This table gives net spin moment per atom and degree of spin polarisation near the Fermi level for 12 crystals that contain barium, all values calculated with PBEsol in GPAW. Calculations of this kind do not show whether all of these crystals can be made, and some exist only on paper.

| crystal | structure | net moment per atom (μB) | degree of spin polarisation (%) |
|---|---|---|---|
| BaYFeCuO5 | P4mm | 0.488 | 10.0 |
| BaMnS3 | P6_3/mmc | 0.589 | 0.4 |
| BaMgIrO4 | I4mm | 0.122 | 40.9 |
| BaFe2SnO6 | R32 | 0.619 | 47.0 |
| BaTi3O6 | R32 | 0.199 | 88.5 |
| Ba2VPN4 | P4mm | 0.090 | 2.3 |
| Ba2CeCrS6 | P4/mmm | 0.269 | 49.2 |
| Ba2CeMoS6 | P4/mmm | 0.141 | 33.7 |
| BaMnAu2 | P4/mmm | 1.050 | 42.5 |
| Ba2FeWO6 | Fm-3m | 0.400 | 100.0 |
| BaSrCo2O6 | P-6m2 | 0.200 | 95.7 |
| BaYMn2O5 | P4/mmm | 0.854 | 2.4 |

BaMnAu2 has the largest net spin moment per atom in the table, at 1.050 μB, and Ba2VPN4 the smallest, at 0.090 μB. No consistent connection between degree of spin polarisation near the Fermi level and net spin moment per atom appears in the table. The 3 crystals that contain manganese have a mean net spin moment per atom of 0.831 μB, the others one of 0.281 μB.